The table below lists the density and volume per atom of 11 crystals that contain tantalum, calculated with PET-OMat-S in UPET. Unlike the other columns, the mean atomic mass comes from the chemical formula, not from the calculations.

```
crystal	structure	mean atomic mass (u)	density (g/cm³)	volume per atom (Å³)
TaNbO5	P2_1/m	51	5.8	14.403
TaNb2Cr3N6	P31m	51	7.0	12.023
TiTaO4	P-4m2	49	7.8	10.404
Ta3MoSi4	Pm	94	10.3	15.151
TaPt2Si3	Pmc2_1	109	11.7	15.551
HfTaVN3	P3m1	75	11.9	10.477
TiTa5C2N4	Cm	86	12.3	11.624
TaGe	P2_13	127	12.4	17.036
TiTa3	Cmmm	148	13.6	17.970
Ta2Nb2W	Fmm2	146	13.6	17.800
TaW6Mo	R-3m	172	17.5	16.330
```

- Among these crystals, TiTaO4 has the smallest volume per atom (10.404 Å³) and TiTa3 the largest (17.970 Å³).
- Crystals with a larger volume per atom mostly have a higher mean atomic mass as well.
- TiTa5C2N4 and TaNbO5 break the rule: TaNbO5 has a larger volume per atom (14.403 Å³ against 11.624 Å³) and still a lower mean atomic mass (51 u against 86 u).
- Likewise, Ta2Nb2W has a larger volume per atom than TaW6Mo (17.800 Å³ and 16.330 Å³), while its mean atomic mass is lower (146 u and 172 u).